# Calculated minimum direct gap, Young's modulus and Poisson's ratio of crystals that contain tantalum

Calculated values (HSE06, the unnamed code) of the minimum direct gap, Young's modulus and Poisson's ratio are tabulated for 7 crystals that contain tantalum.

| crystal | structure | minimum direct gap (eV) | Young's modulus (GPa) | Poisson's ratio |
|---|---|---|---|---|
| MgTa2O6 | C2/m | 6.189 | 119.9 | 0.337 |
| LuTaO4 | Cmc2_1 | 5.481 | 174.9 | 0.250 |
| YTaO4 | Cmc2_1 | 5.489 | 186.4 | 0.232 |
| Sc2TaNbO8 | P2 | 5.372 | 206.1 | 0.319 |
| Ba2TaGaO6 | Fm-3m | 5.577 | 233.4 | 0.274 |
| TaNbGa2O8 | P2 | 5.073 | 237.4 | 0.321 |
| La2TaN3O | Immm | 1.263 | 265.7 | 0.273 |

The minimum direct gap of MgTa2O6, 6.189 eV, is the largest minimum direct gap in the table. At the other end stands La2TaN3O with 1.263 eV. As a rule, the minimum direct gap falls as the Young's modulus rises in this table. An exception is Ba2TaGaO6: its Young's modulus is higher than that of LuTaO4 (233.4 GPa against 174.9 GPa), yet its minimum direct gap is larger (5.577 eV against 5.481 eV). Calculations like these leave open whether all of the crystals can be made, and some of them exist only on paper.